**Density and mean nearest-neighbour distance for a set of crystals of space group P4/mmm**

The density and mean nearest-neighbour distance given here for 7 crystals of space group P4/mmm came from PBEsol calculations run in CP2K 2026.2. Mean atomic masses were taken from the formulas, not from the calculations.

<table>
<tr><th>crystal</th><th>density (g/cm³)</th><th>mean nearest-neighbour distance (Å)</th><th>mean atomic mass (u)</th></tr>
<tr><td>Ba2TaFeO6</td><td>7.55</td><td>2.14</td><td>60.7</td></tr>
<tr><td>TiPbSO2</td><td>6.93</td><td>2.23</td><td>63.8</td></tr>
<tr><td>TiPbSeO2</td><td>7.41</td><td>2.28</td><td>73.2</td></tr>
<tr><td>TiPbTeO2</td><td>7.44</td><td>2.36</td><td>82.9</td></tr>
<tr><td>GeSnSe2</td><td>5.85</td><td>2.92</td><td>87.3</td></tr>
<tr><td>VPt</td><td>14.74</td><td>2.67</td><td>123.0</td></tr>
<tr><td>SnPb</td><td>9.05</td><td>3.48</td><td>163.0</td></tr>
</table>

The mean nearest-neighbour distance ranged from 2.14 Å for Ba2TaFeO6 to 3.48 Å for SnPb. A higher mean atomic mass tended to go with a larger mean nearest-neighbour distance in this table. VPt and GeSnSe2 did not fit this. The mean atomic mass of VPt was higher (123.0 u against 87.3 u), but its mean nearest-neighbour distance, 2.67 Å, was smaller than the 2.92 Å of GeSnSe2. Along TiPbSO2 2.23 Å, TiPbSeO2 2.28 Å, TiPbTeO2 2.36 Å, one element moved down its group while the others stayed the same, and each step raised the mean nearest-neighbour distance.